Using rev-vdW-DF2 in VASP, gap between filled and empty levels, maximum atomic spin moment and distance to the site's neighbours were calculated for 6 point defects in crystals that contain nitrogen, and the table gives the results.

```
crystal   crystal structure                      defect  gap between filled and empty levels (eV)  max. spin moment of an atom (μB)  mean distance to neighbours (Å)
AlB3N4                   Pm  Hg-doped, cell of 32 atoms                                      0.22                             0.280                           2.1940
ReNCl4                   I4  Mo-doped, cell of 24 atoms                                      0.00                             0.153                           1.7085
H6C6Br3N             P2_1/m   S-doped, cell of 32 atoms                                      0.41                             0.333                           1.7066
InB5N6                   Cm                     5.56% C                                      0.27                             0.299                           1.5784
AlBN2                    Cm   C-doped, cell of 32 atoms                                      0.55                             0.333                           1.5432
BN                    P-6m2                     4.17% C                                      0.37                             0.279                           1.5109
```

A tendency is clear: where the maximum atomic spin moment is larger, the gap between filled and empty levels is mostly larger too. Hg-doped AlB3N4 runs against this: its maximum atomic spin moment is larger than that of BN with 4.17% C (0.280 μB against 0.279 μB), yet its gap between filled and empty levels, 0.22 eV, is smaller than the 0.37 eV of BN with 4.17% C. Of the crystals in the table, C-doped AlBN2 has the largest gap between filled and empty levels, 0.55 eV, and Mo-doped ReNCl4 the smallest gap between filled and empty levels, 0.00 eV.